Young's modulus and elastic constant C44 for a set of crystals of space group P4mm that contain platinum

We calculate the Young's modulus and elastic constant C44 of 12 crystals of space group P4mm that contain platinum with MACE-MPA-0, using MACE 0.3.16, and collect the values in the table below.

<table>
<tr><th>crystal</th><th>Young's modulus (GPa)</th><th>C44 (GPa)</th></tr>
<tr><td>CoNiPtRu</td><td>279.48</td><td>129.8</td></tr>
<tr><td>MnNi3Pt3Ru</td><td>254.88</td><td>121.5</td></tr>
<tr><td>MnCoNi9Pt</td><td>254.05</td><td>127.7</td></tr>
<tr><td>FeCo3Ni3Pt</td><td>252.08</td><td>130.8</td></tr>
<tr><td>Al7NiPt2Ru4</td><td>242.42</td><td>99.3</td></tr>
<tr><td>Mn2FeNi4Pt</td><td>216.95</td><td>119.8</td></tr>
<tr><td>Pt2SiGe</td><td>158.85</td><td>50.9</td></tr>
<tr><td>Ti2ZnPt</td><td>136.18</td><td>88.2</td></tr>
<tr><td>Al3CuPtIr</td><td>129.91</td><td>91.1</td></tr>
<tr><td>CoPtRu2Si8</td><td>90.87</td><td>61.0</td></tr>
<tr><td>ZnInCdPt</td><td>59.85</td><td>32.1</td></tr>
<tr><td>CoPt2RuSi8</td><td>44.32</td><td>15.1</td></tr>
</table>

- CoNiPtRu has the highest Young's modulus in the table, 279.48 GPa, and CoPt2RuSi8 has the lowest, 44.32 GPa.
- The table shows a general tendency for the Young's modulus to increase along with the elastic constant C44, although not in every case.
- The tendency does not hold for FeCo3Ni3Pt and MnNi3Pt3Ru. With 130.8 GPa against 121.5 GPa, FeCo3Ni3Pt has the higher elastic constant C44, yet its Young's modulus is lower: 252.08 GPa against 254.88 GPa.
- Averaged over the 6 crystals that contain nickel, the Young's modulus is 249.98 GPa, compared with 103.33 GPa for the rest.